# Computed density and density of states near the Fermi level for crystals of two elements

The values in this table come from r2SCAN calculations in VASP and cover the density and density of states near the Fermi level of 16 crystals of two elements.

| crystal | density (g/cm³) | DOS within 0.2 eV of the Fermi level (states/eV per atom) |
|---|---|---|
| TiO (P-62m) | 5.135 | 0.11 |
| PtSi (Pmmn) | 12.747 | 0.12 |
| InS (CsCl type) | 5.932 | 0.23 |
| SbO2 (P4_2/mnm) | 6.311 | 0.30 |
| RuSb4 (P2_1/c) | 7.679 | 0.33 |
| TlSe (NiAs type) | 8.549 | 0.33 |
| TaGe2 (P6_222) | 11.257 | 0.34 |
| Al7Cu (C2/m) | 3.435 | 0.35 |
| TiAl3 (C2/m) | 3.297 | 0.50 |
| Ta3As5 (Pmmm) | 11.169 | 0.51 |
| WMo2 (I4/mmm) | 13.181 | 0.51 |
| ReW3 (P4/mmm) | 19.552 | 0.60 |
| Li2Sn (antifluorite) | 3.171 | 0.63 |
| TiAl2 (fluorite) | 2.850 | 0.64 |
| PdTe (wurtzite) | 7.390 | 0.82 |
| HfW (P4/mmm) | 16.240 | 0.90 |

The density of states near the Fermi level does not follow the density in any clear way here. Averaged over the 3 crystals that contain tungsten, the density of states near the Fermi level is 0.67 states/eV per atom, compared with 0.40 states/eV per atom for the rest.